In the table below are the band gap and formation energy of 7 crystals of space group Cm that contain oxygen. These values were not taken from elsewhere but calculated by us with PBE in VASP 6.6.1. The column for mean atomic mass is derived from the formulas alone and required no calculation.

```
crystal      band gap (eV)  mean atomic mass (u)  formation energy (eV/atom)
La4Te3SO4             0.00                    86                       −2.46
MnSnBi2O6             0.00                    69                       −1.31
Zn2GaIn3O8            0.80                    48                       −1.56
Y3ScO6                3.81                    41                       −3.50
CaZnO2                1.90                    34                       −2.10
Mg4ZnCdO6             0.34                    31                       −1.85
Mg6Al3GaO12           3.26                    22                       −2.62
```

There is a general tendency for the band gap to be smaller where the formation energy is higher, even if not every crystal follows it. This tendency does not hold everywhere. Zn2GaIn3O8 has a higher formation energy than La4Te3SO4 (−1.56 eV/atom against −2.46 eV/atom), yet its band gap of 0.80 eV is larger than the 0.00 eV of La4Te3SO4. Band gaps from PBE are, as a rule, smaller than the measured ones.